The table lists the maximum gap near the Fermi level and distance to the site's neighbours of 9 point defects in crystals that contain arsenic. All values were calculated with PBEsol in VASP.

| crystal | crystal structure | defect | max. gap near the Fermi level (eV) | mean distance to neighbours (Å) |
|---|---|---|---|---|
| Sb4AsTe4Br | – | 25% Mg, sheet | 0.7 | 2.99 |
| Mg3As2 | P-3m1 | Te-doped, cell of 30 atoms | 0.9 | 2.97 |
| AlIn5As2P4 | P3m1 | Te-doped, cell of 48 atoms | 0.5 | 2.84 |
| Al2In3As5 | Cm | Te-doped, cell of 30 atoms | 0.3 | 2.83 |
| Al2AsP | Cm | 16.7% Cd | 0.8 | 2.58 |
| Al2Ga3As2P3 | R3m | In-doped, cell of 30 atoms | 1.0 | 2.57 |
| Al2SbAs | R3m | 6.25% Si | 0.4 | 2.42 |
| Al5As2P3 | R3m | Ga-doped, cell of 30 atoms | 1.2 | 2.41 |
| AlInAs2 | Cm | Si-doped, cell of 24 atoms | 0.6 | 2.40 |

Sb4AsTe4Br with 25% Mg has the largest distance to the site's neighbours in the table, 2.99 Å. Si-doped AlInAs2 has the smallest distance to the site's neighbours, 2.40 Å. No consistent relation between the maximum gap near the Fermi level and the distance to the site's neighbours appears in this set.